## A table of crystals that contain tantalum with their mean nearest-neighbour distance, formation energy and density

We calculated the mean nearest-neighbour distance, formation energy and density for 7 crystals that contain tantalum with PBEsol in SIESTA. The results are given in the table. The column for mean atomic mass did not come from the calculations. It was worked out from the formula.

```
crystal,mean nearest-neighbour distance (Å),mean atomic mass (u),formation energy (eV/atom),density (g/cm³)
K2TaNbO6 (Pm),2.11,45,-2.77,5.85
Ta3S2O2 (Pm),2.23,91,-1.50,9.33
TiTa3Co8 (P3m1),2.46,89,-0.27,12.18
TaAlPb2O6 (Fm-3m),2.11,72,-2.38,9.90
Ta6As5P (P-62m),2.57,124,-0.63,12.21
Li3TaTe2Se2 (Cmm2),2.53,77,-0.78,3.93
HfTa2NbC4 (R3m),2.23,85,-0.82,12.50
```

When the crystals were compared by formation energy and by mean nearest-neighbour distance, a higher formation energy was mostly matched by a larger mean nearest-neighbour distance. Comparing TiTa3Co8 with Ta6As5P gave a counterexample. The formation energy of TiTa3Co8, -0.27 eV/atom, was higher than that of Ta6As5P, -0.63 eV/atom, whereas its mean nearest-neighbour distance, 2.46 Å, was smaller than the 2.57 Å found for Ta6As5P.